This table gives the band gap and effective hole mass of 9 crystals of four elements. The values come from PW91 calculations run in PySCF 2.15.1. These calculations start from structures relaxed with PBEsol. The mean atomic mass is not a result of the calculations. It follows from the formula.

```
crystal    structure  mean atomic mass (u)  band gap (eV)  hole mass (mₑ)
ScAl2GaO6         R3                  26.5           4.72            1.65
ScAl2GaN4      P-42m                  28.1           3.00            2.33
SrTi2PbO6       P4mm                  48.7           1.87            1.52
YAl2GaN4       P-42m                  33.6           1.86            1.54
GePbSeS       Pmc2_1                  97.7           0.76            0.48
CdSiCS          P3m1                  46.1           0.68            0.47
Cs2SnPbI6     P4/mmm                 135.3           0.61            0.06
Tl2SnPbI6     P4/mmm                 149.6           0.48            0.05
AlIn2SbP2       Imm2                  73.4           0.32            0.11
```

The largest effective hole mass in the table belongs to ScAl2GaN4, at 2.33 mₑ. The smallest belongs to Tl2SnPbI6, at 0.05 mₑ. Crystals with a larger effective hole mass mostly have a larger band gap as well. This is a tendency, and exceptions occur. Against the trend, the band gap of ScAl2GaN4 is smaller than that of ScAl2GaO6, at 3.00 eV against 4.72 eV. This holds although the effective hole mass of ScAl2GaN4 is larger, at 2.33 mₑ against 1.65 mₑ. Among the crystals, 3 contain gallium. Their mean effective hole mass is 1.84 mₑ, against 0.45 mₑ for the rest.